# Results for crystals of two elements: volume per atom, bulk modulus and density

For 6 crystals of two elements, the table gives the volume per atom, bulk modulus and density. These are calculated values, obtained with LDA in the unnamed plane-wave code. The mean atomic mass is not a result of the calculations. It follows directly from the formula.

```
crystal     structure  volume per atom (Å³)  mean atomic mass (u)  bulk modulus (GPa)  density (g/cm³)
AlIr        CsCl type                 13.10                   110                 260            13.89
YRh         CsCl type                 18.84                    96                 132             8.45
CoSn           P6/mmm                 15.93                    89                 158             9.26
NbP            I4_1md                 15.32                    62                 209             6.71
K2S      antifluorite                 30.98                    37                  24             1.97
BN                 Cm                  8.64                    12                 183             2.38
```

In general, crystals with a higher bulk modulus have a smaller volume per atom, although the relation is only approximate. One exception is AlIr, with a bulk modulus of 260 GPa and a volume per atom of 13.10 Å³, compared with BN, with a bulk modulus of 183 GPa and a volume per atom of 8.64 Å³. Its bulk modulus is higher, but its volume per atom is larger. The volume per atom is largest for K2S, with 30.98 Å³, and smallest for BN, with 8.64 Å³.